The table below gives calculated density of states near the Fermi level and maximum atomic spin moment for 10 point defects in crystals that contain vanadium, obtained with r2SCAN as implemented in the unnamed code. Geometry relaxation was done separately with PBEsol, and the resulting structures were used as they stood.

```
crystal,crystal structure,defect,DOS within 0.4 eV of the Fermi level (states/eV per atom),max. spin moment of an atom (μB)
NbVC2,P-6m2,"Nb-on-V antisite, cell of 36 atoms",0.54,0.641
VSe2,–,"Sb-doped, sheet, cell of 36 atoms",0.37,1.304
Sr2VO4,I4/mmm,"V interstitial, cell of 36 atoms",0.21,1.430
V2O3,R-3c,"V vacancy, cell of 39 atoms",0.46,1.472
Hf5VC2N4,Cm,"Ta-doped, cell of 36 atoms",0.24,1.520
NbVAs2Cl2,P2/m,"Ru-doped, cell of 24 atoms",0.40,1.600
Zr3Hf2VN6,C2,"Zr vacancy (site 1 of 3), cell of 35 atoms",0.28,1.608
VBrO,–,"25% Cl, sheet",0.28,1.861
VCrO3,R3c,"Cr vacancy, cell of 39 atoms",0.30,2.285
Ta2V3Mn,R-3m,"Mn-on-Ta antisite, cell of 24 atoms",0.62,3.456
```

Sorting by density of states near the Fermi level does not bring the values of maximum atomic spin moment into any recognisable order.